### Nickel-doped crystals: substitution energy, density of states near the Fermi level and maximum atomic spin moment

Calculations with VASP at the PBEsol level have now been completed for 15 nickel-doped crystals, and the table gives their substitution energy, density of states near the Fermi level and maximum atomic spin moment.

```json
[
  {"crystal": "TiCrN2", "crystal structure": "P4/mmm", "defect": "Ni-doped, cell of 32 atoms", "substitution energy (eV)": 1.831, "DOS within 0.4 eV of the Fermi level (states/eV per atom)": 0.51, "max. spin moment of an atom (μB)": 2.3},
  {"crystal": "Co23B6", "crystal structure": "Fm-3m", "defect": "Ni-doped, cell of 29 atoms", "substitution energy (eV)": 0.259, "DOS within 0.4 eV of the Fermi level (states/eV per atom)": 1.13, "max. spin moment of an atom (μB)": 1.9},
  {"crystal": "NbAlCo2", "crystal structure": "Heusler", "defect": "Ni-doped, cell of 32 atoms", "substitution energy (eV)": 0.183, "DOS within 0.4 eV of the Fermi level (states/eV per atom)": 0.59, "max. spin moment of an atom (μB)": 1.0},
  {"crystal": "FeCo", "crystal structure": "CsCl type", "defect": "Ni-doped, cell of 32 atoms", "substitution energy (eV)": 0.149, "DOS within 0.4 eV of the Fermi level (states/eV per atom)": 0.76, "max. spin moment of an atom (μB)": 2.7},
  {"crystal": "MgCo3O4", "crystal structure": "P2/m", "defect": "Ni-doped, cell of 32 atoms", "substitution energy (eV)": 0.062, "DOS within 0.4 eV of the Fermi level (states/eV per atom)": 0.71, "max. spin moment of an atom (μB)": 2.4},
  {"crystal": "Co3W", "crystal structure": "P6_3/mmc", "defect": "Ni-doped, cell of 24 atoms", "substitution energy (eV)": 0.047, "DOS within 0.4 eV of the Fermi level (states/eV per atom)": 0.83, "max. spin moment of an atom (μB)": 0.3},
  {"crystal": "TaCo2", "crystal structure": "cubic Laves", "defect": "Ni-doped, cell of 24 atoms", "substitution energy (eV)": 0.001, "DOS within 0.4 eV of the Fermi level (states/eV per atom)": 1.37, "max. spin moment of an atom (μB)": 0.3},
  {"crystal": "Co2Cu", "crystal structure": "P-3m1", "defect": "Ni-doped, cell of 27 atoms", "substitution energy (eV)": -0.013, "DOS within 0.4 eV of the Fermi level (states/eV per atom)": 0.88, "max. spin moment of an atom (μB)": 1.6},
  {"crystal": "YCo2Ge2", "crystal structure": "I4/mmm", "defect": "Ni-doped, cell of 25 atoms", "substitution energy (eV)": -0.024, "DOS within 0.4 eV of the Fermi level (states/eV per atom)": 0.74, "max. spin moment of an atom (μB)": 0.1},
  {"crystal": "Co", "crystal structure": "fcc", "defect": "Ni-doped, cell of 27 atoms", "substitution energy (eV)": -0.034, "DOS within 0.4 eV of the Fermi level (states/eV per atom)": 1.13, "max. spin moment of an atom (μB)": 1.6},
  {"crystal": "Fe2Co3Ge", "crystal structure": "P-3m1", "defect": "Ni-doped, cell of 36 atoms", "substitution energy (eV)": -0.054, "DOS within 0.4 eV of the Fermi level (states/eV per atom)": 0.92, "max. spin moment of an atom (μB)": 2.7},
  {"crystal": "Co2Si", "crystal structure": "Pnma", "defect": "Ni-doped, cell of 24 atoms", "substitution energy (eV)": -0.104, "DOS within 0.4 eV of the Fermi level (states/eV per atom)": 0.95, "max. spin moment of an atom (μB)": 0.4},
  {"crystal": "Fe2As", "crystal structure": "P4/nmm", "defect": "Ni-doped, cell of 24 atoms", "substitution energy (eV)": -0.177, "DOS within 0.4 eV of the Fermi level (states/eV per atom)": 0.96, "max. spin moment of an atom (μB)": 2.1},
  {"crystal": "MgCo2", "crystal structure": "P6_3/mmc", "defect": "Ni-doped, cell of 36 atoms", "substitution energy (eV)": -0.250, "DOS within 0.4 eV of the Fermi level (states/eV per atom)": 1.14, "max. spin moment of an atom (μB)": 1.3},
  {"crystal": "CoAg", "crystal structure": "R-3m", "defect": "Ni-doped, cell of 32 atoms", "substitution energy (eV)": -0.428, "DOS within 0.4 eV of the Fermi level (states/eV per atom)": 1.15, "max. spin moment of an atom (μB)": 1.7}
]
```

Close in density of states near the Fermi level, at 0.95 states/eV per atom and 0.96 states/eV per atom, Ni-doped Co2Si and Ni-doped Fe2As still lie well apart in maximum atomic spin moment, with 0.4 μB and 2.1 μB. In this table, density of states near the Fermi level and maximum atomic spin moment show no clear relation to each other. For the rest of the table the mean maximum atomic spin moment is 1.2 μB, whereas the 3 crystals that contain iron average 2.5 μB.

All defects considered here are neutral. Their energies refer to atoms exchanged with the pure elements.